The following table reports calculated values of the lattice parameter a, density and band gap for 6 crystals of space group Fm-3m that contain oxygen, obtained at the BLYP level in SIESTA 5.4.2.

| crystal | a (Å) | density (g/cm³) | band gap (eV) |
|---|---|---|---|
| Ba2ScNbO6 | 8.392 | 5.7 | 2.56 |
| Ba2YNbO6 | 8.615 | 5.7 | 2.85 |
| Ba2LaNbO6 | 8.854 | 5.8 | 2.90 |
| Ba2ZrTiO6 | 8.343 | 5.8 | 2.22 |
| Ba2LuNbO6 | 8.550 | 6.8 | 2.85 |
| TaFePb2O6 | 8.180 | 9.1 | 0.41 |

On the whole, the lattice parameter a and the band gap rise together: where the lattice parameter a is larger, the band gap is usually larger too. As is usual for BLYP, the calculated band gaps are likely to be smaller than measured values.